Bulk modulus, Debye temperature and mean nearest-neighbour distance across crystals of four elements

The table collects SevenNet-0 results from SevenNet for the bulk modulus, Debye temperature and mean nearest-neighbour distance of 18 crystals of four elements.

| crystal | structure | bulk modulus (GPa) | elastic Debye temperature (K) | mean nearest-neighbour distance (Å) |
|---|---|---|---|---|
| Ag4GeCS6 | Cm | 11.01 | 110 | 2.1349 |
| NaBiTeSe | R3m | 29.40 | 155 | 3.0657 |
| Cs2LiLaF6 | Fm-3m | 32.81 | 178 | 2.4343 |
| In3SbAsP | Cm | 41.92 | 181 | 2.6525 |
| Mg3Zn2CdS6 | Pm | 57.93 | 320 | 2.4162 |
| HfTi2Pb3O9 | Cmm2 | 73.38 | 299 | 2.0354 |
| LaYCo4P4 | C2/m | 119.27 | 361 | 2.3895 |
| ZrHfTi2Si4 | Pm | 139.66 | 421 | 2.5414 |
| Ba4ZrSn3O12 | Im-3m | 142.18 | 477 | 2.2696 |
| Ca3Ta4SnO14 | R-3m | 150.15 | 499 | 2.0744 |
| Ba2ZrRuO6 | Fm-3m | 157.26 | 448 | 2.2222 |
| CoNiPd4Sn2 | Pmmm | 158.25 | 265 | 2.7277 |
| ZrTiPb2O6 | P4/mmm | 164.06 | 428 | 2.1698 |
| Zn2Al3InO8 | Cm | 168.12 | 535 | 1.9313 |
| Zr4CrC2N3 | I4/mmm | 217.39 | 588 | 2.2118 |
| HfZn2SiO6 | R3 | 223.96 | 561 | 1.8807 |
| Zr2NbCN2 | P-3m1 | 278.28 | 545 | 2.2850 |
| TaW2CN2 | Cm | 330.58 | 416 | 2.1829 |

The Debye temperature and the bulk modulus follow a common tendency, with a higher Debye temperature generally going with a higher bulk modulus. Compared with TaW2CN2, Ca3Ta4SnO14 has a higher Debye temperature (499 K against 416 K) but a lower bulk modulus (150.15 GPa against 330.58 GPa), contrary to the trend. The bulk modulus ranges from 11.01 GPa for Ag4GeCS6 to 330.58 GPa for TaW2CN2.